### Computed band gaps for crystals of two elements

Below are 9 crystals of two elements with their band gaps. The values come from calculations with r2SCAN+rVV10, run in the unnamed plane-wave code. The mean atomic mass is fixed by the formula. It is not an output of the calculations.

```
crystal   structure  mean atomic mass (u)  band gap (eV)
MgH2     CdCl2 type                   8.8           3.88
BeO        wurtzite                  12.5           8.54
TiO2         P2_1/c                  26.6           2.66
SiS2           Ibam                  30.7           3.09
CaSi           Cmcm                  34.1           0.00
SnO2           Pa-3                  50.2           1.65
MoSi2        P6_222                  50.7           0.15
AlPd      CsCl type                  66.7           0.00
As2Se      I4_1/amd                  76.3           0.00
```

The mean band gap is 4.28 eV for the 3 crystals that contain oxygen and 1.19 eV for the rest. The band gap and the mean atomic mass tend to run opposite. A larger band gap usually comes with a lower mean atomic mass. An exception is MoSi2. It has a larger band gap than CaSi (0.15 eV and 0.00 eV), yet a higher mean atomic mass (50.7 u and 34.1 u).